# Crystals that contain platinum: calculated mean nearest-neighbour distance and density

For 9 crystals that contain platinum we collect here the mean nearest-neighbour distance and density, obtained from calculations with PBEsol in VASP. The mean atomic mass is included for reference. It comes from the formula, not from the calculations.

\begin{tabular}{lrrrr}
\hline
crystal & structure & mean nearest-neighbour distance (Å) & mean atomic mass (u) & density (g/cm³) \\
\hline
GaNiPt6 & P4/mmm & 2.714 & 162.4 & 18.79 \\
Pt4SiGe & Pmc2\_1 & 2.408 & 146.8 & 16.32 \\
YZrPt4 & F-43m & 2.807 & 160.1 & 15.05 \\
Mn2FePt3 & Pmmm & 2.667 & 125.2 & 14.89 \\
LuPtBi & P4/nmm & 2.868 & 193.0 & 12.76 \\
TiNiPtRu & P4mm & 2.566 & 100.7 & 12.36 \\
Fe3CoPt & P4mm & 2.487 & 84.3 & 11.66 \\
ZrPt4MoSi6 & Pm & 2.455 & 94.7 & 10.32 \\
Al4PtRh2Ru & P4mm & 2.563 & 76.2 & 9.45 \\
\hline
\end{tabular}

There is a general tendency for the mean atomic mass to be higher where the mean nearest-neighbour distance is larger. One exception is Al4PtRh2Ru: its mean nearest-neighbour distance of 2.563 Å is larger than that of Pt4SiGe (2.408 Å), but its mean atomic mass, 76.2 u, is lower than the 146.8 u of Pt4SiGe. The mean nearest-neighbour distance spans a range from 2.408 Å for Pt4SiGe to 2.868 Å for LuPtBi.